For 8 crystals of three elements, we compute the density of states near the Fermi level and formation energy with PBEsol, using GPAW, and collect the results in the table below. Unlike the other columns, the mean atomic mass is not a calculated result but follows from the formula.

| crystal | DOS within 0.2 eV of the Fermi level (states/eV per atom) | formation energy (eV/atom) | mean atomic mass (u) |
|---|---|---|---|
| Ge2SnPb3 (P3m1) | 0.205 | 0.2216 | 147.6 |
| InCu2Au2 (P3m1) | 0.291 | 0.0861 | 127.2 |
| AsTe2I (Pmma) | 0.379 | −0.0721 | 114.3 |
| Cd3SnSe4 (Cmmm) | 0.157 | −0.4702 | 96.5 |
| Mg3Pt3As4 (P-43m) | 0.520 | −0.2875 | 95.8 |
| In2Ni3Pd (I4mm) | 0.527 | −0.1344 | 85.4 |
| MnCo4Ni3 (P-4m2) | 0.987 | 0.0022 | 58.3 |
| Fe4CoNi3 (I4/mmm) | 0.902 | −0.0229 | 57.3 |

The highest density of states near the Fermi level we find is that of MnCo4Ni3, 0.987 states/eV per atom, and the lowest density of states near the Fermi level is that of Cd3SnSe4, 0.157 states/eV per atom. Most crystals follow one pattern here: the higher the density of states near the Fermi level, the lower the mean atomic mass.

The trend breaks for InCu2Au2 and Cd3SnSe4. Although the density of states near the Fermi level of InCu2Au2 is higher (0.291 states/eV per atom, compared with 0.157 states/eV per atom for Cd3SnSe4), the mean atomic mass of InCu2Au2 is higher (127.2 u, compared with 96.5 u). If we split the table, the 3 crystals that contain nickel reach a mean density of states near the Fermi level of 0.805 states/eV per atom, and the rest reach 0.310 states/eV per atom.